For this sheet I ran rSCAN calculations in GPAW on 6 crystals with the half-Heusler structure that contain tin. The table gives the resulting lattice parameter a and band gap. The column of mean atomic mass needs no calculation, since the formula determines it.

```json
[
  {"crystal": "ScAgSn", "mean atomic mass (u)": 90.5, "a (Å)": 6.479, "band gap (eV)": 0.0},
  {"crystal": "LuHgSn", "mean atomic mass (u)": 164.8, "a (Å)": 6.841, "band gap (eV)": 0.0},
  {"crystal": "ScAuSn", "mean atomic mass (u)": 120.2, "a (Å)": 6.468, "band gap (eV)": 0.2},
  {"crystal": "TiPtSn", "mean atomic mass (u)": 120.6, "a (Å)": 6.186, "band gap (eV)": 1.0},
  {"crystal": "ScCuSn", "mean atomic mass (u)": 75.7, "a (Å)": 6.195, "band gap (eV)": 0.0},
  {"crystal": "TiNiSn", "mean atomic mass (u)": 75.1, "a (Å)": 5.897, "band gap (eV)": 0.5}
]
```

Of the crystals in the table, 3 contain scandium. Their mean band gap is 0.1 eV, against 0.5 eV for the remaining ones. The band gap and the lattice parameter a tend to move in opposite directions: where the band gap is larger, the lattice parameter a is mostly smaller. Not every pair follows this. For ScAuSn the band gap is 0.2 eV and for ScCuSn it is 0.0 eV, so ScAuSn has the larger band gap, yet the lattice parameter a of ScAuSn, 6.468 Å, is larger than that of ScCuSn, 6.195 Å.